**Computed ionisation energy, minimum direct gap and electron affinity for a set of films with (11-20) faces that contain phosphorus**

VASP calculations at the LDA level supplied the ionisation energy, minimum direct gap and electron affinity of the 7 films with (11-20) faces that contain phosphorus collected here. Before these calculations, the crystal structures were relaxed with r2SCAN.

```
crystal            crystal structure    film  ionisation energy (eV)  minimum direct gap (eV)  electron affinity (eV)
B2PN(11-20)                      R3m   7.2 Å                     5.3                     0.80                   5.088
Al2GaIn2P5(11-20)                R3m   6.0 Å                     5.7                     0.63                   5.055
Ga2PN(11-20)                     R3m   5.3 Å                     5.4                     0.71                   4.819
Al2In2P3N(11-20)                P3m1   9.6 Å                     5.5                     0.74                   4.706
In2AsP(11-20)                    R3m   8.5 Å                     5.3                     0.95                   4.304
Al2SbP(11-20)                   P3m1  10.2 Å                     5.1                     1.20                   4.186
Al4GaAsP4(11-20)                 R3m   3.9 Å                     6.1                     2.17                   3.981
```

A larger minimum direct gap generally goes with a smaller electron affinity here, although individual crystals may not follow it. B2PN(11-20) and Ga2PN(11-20) do not fit the pattern. The minimum direct gap of B2PN(11-20), 0.80 eV, is larger than that of Ga2PN(11-20), 0.71 eV, but its electron affinity is larger: 5.088 eV versus 4.819 eV.